We calculated the electron affinity and band gap of 12 films with (110) faces with PBE+D4 as implemented in CP2K 2026.2, and the table that follows reports the values obtained. The structures used here were not relaxed in the present calculations but had previously been relaxed with PBE.

```
crystal         crystal structure    film  electron affinity (eV)  band gap (eV)
BaSrCl2F2(110)               Imma   8.6 Å                     1.3          5.155
AlHO2(110)                   Pnma   4.1 Å                     2.6          3.964
NaC(110)                 I4_1/acd   7.2 Å                     1.6          3.343
AlAs(110)             zinc blende   4.1 Å                     3.8          1.983
InCuSe2(110)                I-42d   4.2 Å                     4.0          1.189
ZnO(110)              zinc blende  11.5 Å                     4.9          1.092
CuInS2(110)                 I-42d   5.9 Å                     4.2          0.937
BaO(110)                rock salt   6.0 Å                     1.6          0.871
AlN(110)                rock salt   7.2 Å                     3.9          0.752
InN(110)              zinc blende   5.3 Å                     4.6          0.578
InAs(110)             zinc blende   6.5 Å                     4.4          0.526
ZnHgO2(110)                  Cmmm   6.1 Å                     5.3          0.185
```

The electron affinity spans a range from 1.3 eV for BaSrCl2F2(110) up to 5.3 eV for ZnHgO2(110). The electron affinity and the band gap broadly move in opposite directions, so that crystals whose electron affinity is larger usually have a smaller band gap. Not all crystals follow the trend, as InCuSe2(110) and BaO(110) show. The electron affinity is larger for InCuSe2(110) (4.0 eV versus 1.6 eV), but the band gap of InCuSe2(110), 1.189 eV, is larger than that of BaO(110), 0.871 eV.